### A computational survey of density of states near the Fermi level and mean nearest-neighbour distance in crystals that contain arsenic

The table lists the density of states near the Fermi level and mean nearest-neighbour distance of 8 crystals that contain arsenic, calculated at the r2SCAN level with GPAW 26.7.0.

| crystal | DOS within 0.2 eV of the Fermi level (states/eV per atom) | mean nearest-neighbour distance (Å) |
|---|---|---|
| ZnGeAs2 (R3m) | 0.1 | 2.419 |
| Mg3Cu3As4 (P-43m) | 0.5 | 2.502 |
| In2BSb2As (I-4m2) | 0.1 | 2.511 |
| Au3AsSe4 (I-42m) | 0.4 | 2.513 |
| CsCu4As3 (P4/mmm) | 0.5 | 2.565 |
| BaRh2As2 (I4/mmm) | 0.7 | 2.652 |
| In2AsP (P4/mmm) | 0.6 | 2.788 |
| BaSn2AsP (P4mm) | 0.5 | 2.797 |

Crystals with a higher density of states near the Fermi level tend to have a larger mean nearest-neighbour distance. This tendency is not without exceptions. Although Mg3Cu3As4 has the higher density of states near the Fermi level (0.5 states/eV per atom against 0.4 states/eV per atom for Au3AsSe4), its mean nearest-neighbour distance of 2.502 Å is smaller than that of Au3AsSe4, 2.513 Å.